## Table of degree of spin polarisation near the Fermi level, formation energy and volume per atom for crystals that contain nickel

For 10 crystals that contain nickel, the table reports the degree of spin polarisation near the Fermi level, formation energy and volume per atom as calculated with PBE in VASP 6.6.1.

```
crystal      structure  degree of spin polarisation (%)  formation energy (eV/atom)  volume per atom (Å³)
Mn3NiTe4          C2/m                             42.1                      −0.128                21.720
NiPd              R-3m                             83.0                       0.060                13.340
CoNiMo            I4mm                             29.2                       0.060                12.394
Ni3Pt       Cu3Au type                             75.2                      −0.073                12.205
CoNiRu            I4mm                              2.9                       0.139                11.866
Fe3Ni2            Immm                             64.0                      −0.009                11.428
Mn3CoNi2P3        Amm2                             59.6                      −0.596                11.381
MnNi3       Cu3Au type                              0.2                      −0.117                11.349
FeNi3       Cu3Au type                             62.8                      −0.086                11.115
Fe3CoNi2P3        Amm2                             76.1                      −0.502                10.960
```

At 83.0 %, the degree of spin polarisation near the Fermi level of NiPd is the highest in the table. The lowest degree of spin polarisation near the Fermi level belongs to MnNi3, with 0.2 %. The formation energy and the degree of spin polarisation near the Fermi level show no clear relation in this table. The mean degree of spin polarisation near the Fermi level is 67.6 % for the 3 crystals that contain iron and 41.7 % for all other entries. PBE usually gives volumes slightly larger than measured, and so densities slightly too low.